### Summary of distance to the site's neighbours and density of states near the Fermi level across point defects in crystals that contain germanium

You'll find 20 point defects in crystals that contain germanium listed below together with their distance to the site's neighbours and density of states near the Fermi level, each calculated with PBEsol using GPAW.

| crystal | crystal structure | defect | mean distance to neighbours (Å) | DOS within 0.4 eV of the Fermi level (states/eV per atom) |
|---|---|---|---|---|
| NbMoGe4 | Pmc2_1 | 6.25% Sn | 2.875 | 0.383 |
| MoGe2 | I4/mmm | Pb-doped, +1% biaxial strain in the (001) plane, cell of 27 atoms | 2.857 | 0.326 |
| Mo3Ge | Pm-3n | 16.7% W | 2.855 | 0.498 |
| TaGe2 | P6_222 | 16.7% Zn | 2.769 | 0.302 |
| Si5Ge6Pb | P3m1 | 20% Bi | 2.755 | 0.231 |
| WMoSi3Ge | P4mm | Sb-doped, cell of 24 atoms | 2.736 | 0.180 |
| SiGe2Sn | P3m1 | Sb-doped, cell of 36 atoms | 2.734 | 0.166 |
| WSiGe | I4mm | 11.1% Ta | 2.677 | 0.229 |
| Ge4SnC | P3m1 | Sb-doped, cell of 24 atoms | 2.596 | 0.202 |
| Si7Ge | R-3m | 25% As, +0.8% biaxial strain in the (0001) plane | 2.576 | 0.447 |
| Ge | diamond | 12.5% As | 2.525 | 0.316 |
| Ge4Sn | Imm2 | 6.25% As | 2.523 | 0.154 |
| SiGe2Pb | R3m | Ga-doped, cell of 28 atoms | 2.507 | 0.162 |
| SiGe7 | R3 | As-doped, cell of 32 atoms | 2.498 | 0.243 |
| SiGe | Iba2 | 12.5% As | 2.496 | 0.264 |
| CoNiSi2Ge2 | R3m | Pd-doped, cell of 24 atoms | 2.489 | 0.294 |
| Ge5C3 | Pmm2 | 8.33% P | 2.308 | 0.134 |
| Si2Ge3Sn | P3m1 | B-doped, cell of 24 atoms | 2.169 | 0.098 |
| Si2GeSnC2 | P3m1 | B-doped, cell of 24 atoms | 2.131 | 0.107 |
| Si3GeC2 | Imm2 | 10% B | 1.979 | 0.093 |

The table suggests that the density of states near the Fermi level tends to be higher in crystals whose distance to the site's neighbours is larger, at least as a rule. The trend breaks down for Sb-doped SiGe2Sn and Pd-doped CoNiSi2Ge2. Although Sb-doped SiGe2Sn has the larger distance to the site's neighbours of the two (2.734 Å and 2.489 Å), its density of states near the Fermi level is lower than that of Pd-doped CoNiSi2Ge2 (0.166 states/eV per atom and 0.294 states/eV per atom). Sb-doped Ge4SnC and Si7Ge with 25% As have almost the same distance to the site's neighbours (2.596 Å and 2.576 Å), but their density of states near the Fermi level differs clearly (0.202 states/eV per atom against 0.447 states/eV per atom). Split the table into the 4 crystals that contain carbon and the rest, and the mean density of states near the Fermi level is 0.134 states/eV per atom in the first group and 0.268 states/eV per atom in the second. Mo3Ge with 16.7% W has the highest density of states near the Fermi level in the table, at 0.498 states/eV per atom, and Si3GeC2 with 10% B the lowest, at 0.093 states/eV per atom.